**Calculated distance to the site's neighbours and change in volume per atom of point defects in crystals that contain germanium**

Below are 13 point defects in crystals that contain germanium with their distance to the site's neighbours and change in volume per atom, each calculated with PBEsol using VASP.

```
crystal,crystal structure,defect,mean distance to neighbours (Å),change in volume (%)
Si3GeO8,Cmmm,"N-doped, cell of 24 atoms",1.84,0.8
GeO2,P4_2/mnm,"Sb-doped, cell of 24 atoms",2.02,5.9
Zn2GeSnO6,R3,"In-doped, cell of 40 atoms",2.08,2.9
Si10GeSn,Cm,5% P,2.34,-0.9
Si4Ge5Sn,I-4m2,12.5% Al,2.46,1.1
Si6Ge5Sn,P3m1,"Mn-doped, cell of 36 atoms",2.49,-0.7
WSiGe,Amm2,25% Mn,2.63,-2.3
Si5Ge4C,Imm2,12.5% Bi,2.64,3.6
W4Si5Ge3,Amm2,25% Mo,2.64,-0.1
W3Si5Ge,Cm,"Ga-doped, cell of 27 atoms",2.65,0.6
Si2GeSn,P-4m2,"Bi-doped, +2% biaxial strain in the (001) plane, cell of 32 atoms",2.69,0.4
SiGe6Sn5,P3m1,20% Sb,2.71,2.1
BaSrZrGeO6,F-43m,"La-doped, cell of 40 atoms",2.75,-0.1
```

- Knowing the distance to the site's neighbours of a crystal here tells you little about its change in volume per atom.
- The distance to the site's neighbours is largest for La-doped BaSrZrGeO6, with 2.75 Å, and smallest for N-doped Si3GeO8, with 1.84 Å.
- With almost equal distance to the site's neighbours (2.63 Å for WSiGe with 25% Mn, 2.64 Å for Si5Ge4C with 12.5% Bi), these two still differ clearly in change in volume per atom: −2.3 % against 3.6 %.